## Crystals that contain scandium: Young's modulus, elastic constant C13 and elastic constant C11

Below are MACE-MPA-0 results for 12 crystals that contain scandium. The calculations were run in MACE and give the Young's modulus, elastic constant C13 and elastic constant C11 of each crystal.

| crystal | Young's modulus (GPa) | C13 (GPa) | C11 (GPa) |
|---|---|---|---|
| ScBN2 (P4/mmm) | 315 | 137.84 | 446.75 |
| Sc5InN6 (P-3m1) | 321 | 80.77 | 395.37 |
| Sc2Al5InO12 (R3) | 259 | 95.56 | 370.61 |
| ScTiSO6 (P312) | 226 | 98.98 | 308.63 |
| ScTiO3 (R3c) | 172 | 145.98 | 273.76 |
| YScAl2O6 (P-3m1) | 221 | 138.39 | 252.59 |
| ScRh5 (P6/mmm) | 167 | 115.71 | 242.90 |
| Ca2ScAuO4 (P4/mmm) | 88 | 16.41 | 233.87 |
| Sc2ZnGeO6 (P-6m2) | 114 | 105.68 | 209.80 |
| Sc2AlGaS6 (R3) | 85 | 55.20 | 128.16 |
| Sc2GaInS6 (R3) | 74 | 53.90 | 123.18 |
| GdScIn (P6_3/mmc) | 64 | 21.68 | 85.45 |

Crystals with a higher Young's modulus tend to have a higher elastic constant C11. The trend is not strict. An example against the trend is Sc5InN6. Its Young's modulus of 321 GPa exceeds the 315 GPa of ScBN2. Its elastic constant C11 of 395.37 GPa is nonetheless lower than that of ScBN2, which is 446.75 GPa.